# Computed volume per atom and density of crystals of space group I4/m

Listed below are 9 crystals of space group I4/m together with their volume per atom and density. These quantities were computed with PBE, and the calculations were run in VASP 6.6.1. Of the quantities listed, the mean atomic mass alone is taken from the formula and not from the calculations.

| crystal | volume per atom (Å³) | density (g/cm³) | mean atomic mass (u) |
|---|---|---|---|
| Sb2Se5 | 28.5 | 5.31 | 91.2 |
| In4Ru | 21.1 | 8.80 | 112.1 |
| Mg2S | 20.1 | 2.22 | 26.9 |
| Li4SiS4 | 19.4 | 1.75 | 20.5 |
| SiO2 | 17.8 | 1.87 | 20.0 |
| TaGe4 | 17.2 | 9.08 | 94.3 |
| KRu4 | 16.7 | 8.83 | 88.7 |
| W5C | 14.6 | 17.71 | 155.2 |
| ZrC4 | 9.8 | 4.72 | 27.9 |

The mean atomic mass and the density vary largely in the same direction: a higher mean atomic mass usually coincides with a higher density. One deviation concerns Sb2Se5 and KRu4. The mean atomic mass is higher for Sb2Se5, at 91.2 u against 88.7 u, but the density of Sb2Se5, 5.31 g/cm³, is lower than that of KRu4, 8.83 g/cm³. The volume per atom of Sb2Se5 is 28.5 Å³, whereas that of KRu4 is 16.7 Å³. Because density is the mean atomic mass divided by this volume, the more spacious arrangement of Sb2Se5 makes it the less dense crystal even though its atoms are heavier. Among the crystals in the table, W5C has the highest density, at 17.71 g/cm³, and Li4SiS4 has the lowest density, at 1.75 g/cm³.